This table covers 7 crystals that contain fluorine. Their volume per atom, minimum direct gap and formation energy were obtained from calculations with PBE+D3(BJ) in ABINIT.

| crystal | structure | volume per atom (Å³) | minimum direct gap (eV) | formation energy (eV/atom) |
|---|---|---|---|---|
| MgF2 | rutile | 11.2 | 6.941 | -3.56 |
| RbF | rock salt | 23.0 | 5.655 | -2.73 |
| RbF | CsCl type | 20.0 | 6.076 | -2.66 |
| Cs2SiF6 | Fm-3m | 20.0 | 7.038 | -3.21 |
| RbF | zinc blende | 30.5 | 4.978 | -2.62 |
| Cs2GeF6 | Fm-3m | 20.8 | 6.064 | -2.80 |
| Cs2PbF6 | Fm-3m | 22.7 | 3.743 | -2.44 |

As the formation energy increases, the minimum direct gap tends to decrease. One departure from the trend concerns RbF (CsCl type) and RbF (rock salt). The formation energy is -2.66 eV/atom for RbF (CsCl type) and -2.73 eV/atom for RbF (rock salt), while the minimum direct gap is 6.076 eV and 5.655 eV respectively, so the minimum direct gap of RbF (CsCl type) is larger. The minimum direct gap is largest for Cs2SiF6, with 7.038 eV, and smallest for Cs2PbF6, with 3.743 eV.